# Crystals of space group Amm2 that contain oxygen: minimum optical phonon frequency, lattice parameter b and band gap

Below are calculated minimum optical phonon frequency, lattice parameter b and band gap for 8 crystals of space group Amm2 that contain oxygen. Method: LDA, program: VASP. Mean atomic mass is listed for reference. It follows from the formula.

| crystal | min. optical phonon at Γ (cm⁻¹) | b (Å) | band gap (eV) | mean atomic mass (u) |
|---|---|---|---|---|
| BaTiO3 | -61 | 5.6141 | 1.936 | 46.6 |
| Ba2ZrTiO6 | 96 | 5.7983 | 2.652 | 51.0 |
| Mg2HfPbO6 | -158 | 5.7542 | 0.953 | 53.0 |
| Hf2SnPbO6 | -103 | 5.7705 | 2.216 | 77.9 |
| SrHf2PbO6 | -37 | 5.7439 | 3.585 | 74.8 |
| Ba2TiSnO6 | 103 | 5.7305 | 2.338 | 53.7 |
| VSbO5 | -516 | 3.7763 | 0.276 | 36.1 |
| GeSnO3 | -222 | 5.7304 | 1.435 | 47.9 |

Ba2TiSnO6 has the highest minimum optical phonon frequency in the table at 103 cm⁻¹, and VSbO5 the lowest at -516 cm⁻¹. On the whole, minimum optical phonon frequency goes up with band gap: where the band gap is larger, the minimum optical phonon frequency tends to be higher too. This does not hold for SrHf2PbO6 and Ba2TiSnO6, though: the band gap of SrHf2PbO6 is larger (3.585 eV compared with 2.338 eV), yet its minimum optical phonon frequency is lower than that of Ba2TiSnO6 (-37 cm⁻¹ compared with 103 cm⁻¹). Mean minimum optical phonon frequency: 46 cm⁻¹ for the 3 crystals that contain titanium, -207 cm⁻¹ for all others. Reading the table: any negative frequency is really an imaginary frequency, and it tells us the structure isn't stable in this arrangement.